Calculations with SevenNet-l3i5 in SevenNet were carried out for 19 crystals of three elements, and the resulting bulk modulus and shear modulus are collected below.

| crystal | structure | bulk modulus (GPa) | shear modulus (GPa) |
|---|---|---|---|
| YTaO4 | Pmn2_1 | 100.3 | 18 |
| Pb4SeS3 | C2/m | 50.5 | 24 |
| KYF4 | R-3m | 48.8 | 27 |
| Si3Ge3Sn2 | Cm | 62.9 | 27 |
| Ni4Si3Ge | P2_1 | 168.6 | 28 |
| Al2Cu5Ag | Amm2 | 120.3 | 28 |
| Mg3SnO | Pm-3m | 87.5 | 31 |
| Zn3TeO6 | R3 | 140.4 | 35 |
| Ga2CO | R3m | 131.2 | 58 |
| TaVCo6 | P-6m2 | 246.3 | 68 |
| HfWC | P3m1 | 245.7 | 84 |
| RuGeO4 | Cmmm | 224.5 | 85 |
| TiCo4Mo | F-43m | 249.3 | 92 |
| TaNb3N4 | P2_1/m | 279.7 | 98 |
| Al3InO6 | R3 | 201.5 | 106 |
| Fe3Co10Pt | P3m1 | 82.9 | 106 |
| Zr4HfN5 | C2/m | 243.7 | 122 |
| WMoN2 | P-3m1 | 320.9 | 123 |
| ScHfN2 | P4/nmm | 231.3 | 125 |

On the whole, the bulk modulus is higher where the shear modulus is higher, although the tendency is not strict. An exception is seen for Fe3Co10Pt and Ni4Si3Ge: Fe3Co10Pt has the higher shear modulus of the two (106 GPa against 28 GPa), yet its bulk modulus is lower (82.9 GPa against 168.6 GPa).